# Table: mean nearest-neighbour distance and lattice parameter c for crystals of the WC type that contain molybdenum

Each row of the table is one of 10 crystals of the WC type that contain molybdenum. The mean nearest-neighbour distance and lattice parameter c are given for each. The calculations used LDA and were run in GPAW 26.7.0.

\begin{tabular}{lrr}
\hline
crystal & mean nearest-neighbour distance (Å) & c (Å) \\
\hline
AlMo & 2.720 & 4.373 \\
AgMo & 2.715 & 4.825 \\
IrMo & 2.707 & 4.401 \\
RuMo & 2.687 & 4.362 \\
CuMo & 2.623 & 4.457 \\
MoGe & 2.537 & 3.539 \\
MoP & 2.425 & 3.153 \\
MoB & 2.242 & 2.959 \\
MoC & 2.166 & 2.786 \\
MoN & 2.150 & 2.801 \\
\hline
\end{tabular}

The lattice parameter c and the mean nearest-neighbour distance tend to rise together in this table. A crystal with a larger lattice parameter c will most often have a larger mean nearest-neighbour distance. A few may break the pattern. The trend does not hold for every pair. Compare CuMo with AlMo. The lattice parameter c of CuMo is 4.457 Å, that of AlMo is 4.373 Å. But the mean nearest-neighbour distance of CuMo is smaller, at 2.623 Å against 2.720 Å. For AlMo the mean nearest-neighbour distance is 2.720 Å. No crystal in the table goes above that. For MoN it is 2.150 Å, and none goes below.